# Results for sheets that contain molybdenum: energy above the bulk, band gap and layer spacing

Below: energy above the bulk, band gap and layer spacing for 17 sheets that contain molybdenum, as calculated with rVV10 in the unnamed code.

| crystal | form | energy above the bulk (J/m²) | band gap (eV) | layer spacing (Å) |
|---|---|---|---|---|
| ReMoSeS3 | 2 layers | 0.51 | 0.000 | 6.318 |
| Mo2SeS3 | 2 layers | 0.48 | 0.850 | 6.328 |
| Mo2Te3S | 3 layers | 0.47 | 0.192 | 7.037 |
| WMoTe3S | 2 layers | 0.47 | 0.969 | 7.156 |
| MoTeS | 3 layers | 0.46 | 0.438 | 6.869 |
| TaMoSe4 | 2 layers | 0.51 | 0.000 | 6.450 |
| MoSe2 | 4 layers | 0.48 | 0.891 | 6.573 |
| WMoSe4 | 2 layers | 0.47 | 1.127 | 6.589 |
| TaWMoS6 | 2 layers | 0.50 | 0.000 | 6.104 |
| TaMo4Se10 | 2 layers | 0.51 | 0.000 | 6.449 |
| MoO3 | 2 layers | 0.44 | 1.791 | 7.104 |
| W2MoS6 | 2 layers | 0.47 | 1.201 | 6.225 |
| V2MoO8 | 2 layers | 0.51 | 0.727 | 4.394 |
| ZnMoO4 | 2 layers | 0.45 | 2.665 | 6.365 |
| Nb2W2MoS10 | 2 layers | 0.51 | 0.000 | 6.092 |
| VMoO5 | 2 layers | 0.68 | 0.000 | 4.397 |
| Mo5Te2Se8 | 2 layers | 0.46 | 1.060 | 6.721 |

Mean band gap: 0.000 eV for the 3 crystals that contain tantalum, 0.851 eV for the others. The table showed a tendency for the energy above the bulk to be lower in crystals whose band gap was larger. One case ran the other way: Mo2SeS3, with the larger band gap (0.850 eV against 0.192 eV for Mo2Te3S), had an energy above the bulk of 0.48 J/m², higher than the 0.47 J/m² of Mo2Te3S. Another exception was found for WMoTe3S and MoTeS. WMoTe3S showed a larger band gap than MoTeS, 0.969 eV against 0.438 eV, while its energy above the bulk was higher, 0.47 J/m² against 0.46 J/m².